We calculate the formation energy and band gap on the k-point mesh of 15 crystals of space group C2/m with PBE+U, using VASP, and collect the results in the table below. Gaps under 0.1 eV are given as zero.

| crystal | formation energy (eV/atom) | gap on the k-point mesh (eV) |
|---|---|---|
| Cs4Rb2Co2O5 | -1.37 | 1.5 |
| Na4V2NiO6 | -1.75 | 1.5 |
| Cr9Ag2O19 | -1.77 | 0.0 |
| FeWSn2O6 | -1.77 | 1.9 |
| VFe5O8 | -1.78 | 1.6 |
| LiVCo2O6 | -1.78 | 1.6 |
| CrOsO4 | -1.81 | 0.0 |
| Mn4CrO8 | -1.99 | 0.0 |
| Mn2Ge2O7 | -1.99 | 0.7 |
| Cr2Ge2O7 | -2.14 | 2.9 |
| Mg3NiAs2O9 | -2.25 | 3.0 |
| SrEu4Se5 | -2.28 | 1.0 |
| Ca2CoAsO6 | -2.32 | 1.1 |
| SrCr2O5 | -2.36 | 0.2 |
| K2VF5 | -3.21 | 2.6 |

Cs4Rb2Co2O5 gives the highest formation energy, -1.37 eV/atom. At the other end, K2VF5 gives -3.21 eV/atom. In this table the band gap on the k-point mesh and the formation energy show no clear relation.